# Table of formation energies for crystals of space group P6_3/mmc

Using Quantum ESPRESSO with PBEsol, we computed formation energies for 8 crystals of space group P6_3/mmc. The values follow. The column of mean atomic mass needs no calculation, since the formula fixes it.

```json
[
  {"crystal": "CrN", "formation energy (eV/atom)": -0.761, "mean atomic mass (u)": 33},
  {"crystal": "LaCuGe", "formation energy (eV/atom)": -0.674, "mean atomic mass (u)": 92},
  {"crystal": "Ti2VC2", "formation energy (eV/atom)": -0.643, "mean atomic mass (u)": 34},
  {"crystal": "MoN", "formation energy (eV/atom)": -0.636, "mean atomic mass (u)": 55},
  {"crystal": "WN", "formation energy (eV/atom)": -0.406, "mean atomic mass (u)": 99},
  {"crystal": "LiAu3", "formation energy (eV/atom)": -0.347, "mean atomic mass (u)": 149},
  {"crystal": "Mn2W", "formation energy (eV/atom)": -0.152, "mean atomic mass (u)": 98},
  {"crystal": "Pt5B4", "formation energy (eV/atom)": -0.068, "mean atomic mass (u)": 113}
]
```

Crystals whose mean atomic mass is higher tend to have a higher formation energy as well. An exception: LaCuGe has the higher mean atomic mass (92 u against 34 u for Ti2VC2) but a lower formation energy (-0.674 eV/atom against -0.643 eV/atom). Down the group, the formation energy rises at each step: CrN -0.761 eV/atom, MoN -0.636 eV/atom, WN -0.406 eV/atom.